The table below lists the mean nearest-neighbour distance and transverse speed of sound of 12 crystals that contain selenium, all calculated with PET-OMAD-S in UPET.

| crystal | structure | mean nearest-neighbour distance (Å) | transverse speed of sound (km/s) |
|---|---|---|---|
| Bi3SbTe3Se3 | Cm | 2.9308 | 1.516 |
| AgTe2Se | I4/mmm | 2.8775 | 1.712 |
| SbAs3Te5Se | Cm | 2.8066 | 1.719 |
| CdHgTeSe | R3m | 2.6930 | 1.322 |
| Mg5Te3Se2 | R3m | 2.6550 | 1.703 |
| MgAu2SnSe4 | C2/m | 2.6293 | 1.401 |
| Hg5SeS4 | I-4m2 | 2.5563 | 1.328 |
| Cd4SeS3 | P-43m | 2.5405 | 1.748 |
| ZnHgSe2 | P-4m2 | 2.5027 | 1.726 |
| Rh2SbSe8 | P-1 | 2.4968 | 2.124 |
| BeCd2TeSe2 | P3m1 | 2.4568 | 1.881 |
| Mg2Zn3SeS4 | R3m | 2.3548 | 2.592 |

The transverse speed of sound runs from 1.322 km/s for CdHgTeSe up to 2.592 km/s for Mg2Zn3SeS4. Crystals with a higher transverse speed of sound mostly have a smaller mean nearest-neighbour distance, though not in every case. This does not hold for AgTe2Se and Hg5SeS4, though: the transverse speed of sound of AgTe2Se is higher (1.712 km/s compared with 1.328 km/s), yet its mean nearest-neighbour distance is larger than that of Hg5SeS4 (2.8775 Å compared with 2.5563 Å).